Calculated mean nearest-neighbour distance and formation energy of crystals that contain titanium

Below are calculated values for 12 crystals that contain titanium. The table gives the mean nearest-neighbour distance and formation energy, computed with PBEsol in Quantum ESPRESSO 7.5.

| crystal | structure | mean nearest-neighbour distance (Å) | formation energy (eV/atom) |
|---|---|---|---|
| HfTi | Pmm2 | 2.790 | 0.008 |
| HfTi5Sn4 | P4/m | 2.751 | -0.328 |
| Ti5V3Si8 | Cmmm | 2.526 | -0.519 |
| TiTa4NbC6 | P3m1 | 2.204 | -0.730 |
| TiTa2C2 | R-3m | 2.151 | -0.808 |
| ZrHfTiRuN4 | Pm | 2.131 | -1.375 |
| Zr2HfTi5N4 | Amm2 | 2.106 | -1.425 |
| ZrTi2NbN4 | P4mm | 2.103 | -1.734 |
| Ti4VCN4 | Immm | 2.088 | -1.635 |
| LiTiO2 | I4_1/amd | 2.014 | -2.759 |
| MgTiCdSnO6 | R3 | 2.001 | -2.222 |
| Hf3TiO8 | I-42m | 1.974 | -3.504 |

The largest mean nearest-neighbour distance belongs to HfTi, at 2.790 Å. The smallest belongs to Hf3TiO8, at 1.974 Å. As a tendency, the mean nearest-neighbour distance is larger in crystals whose formation energy is higher. Ti4VCN4 and ZrTi2NbN4 break the tendency. With -1.635 eV/atom, Ti4VCN4 has a higher formation energy than ZrTi2NbN4, which has -1.734 eV/atom. Yet the mean nearest-neighbour distance of Ti4VCN4, 2.088 Å, is smaller than that of ZrTi2NbN4, 2.103 Å.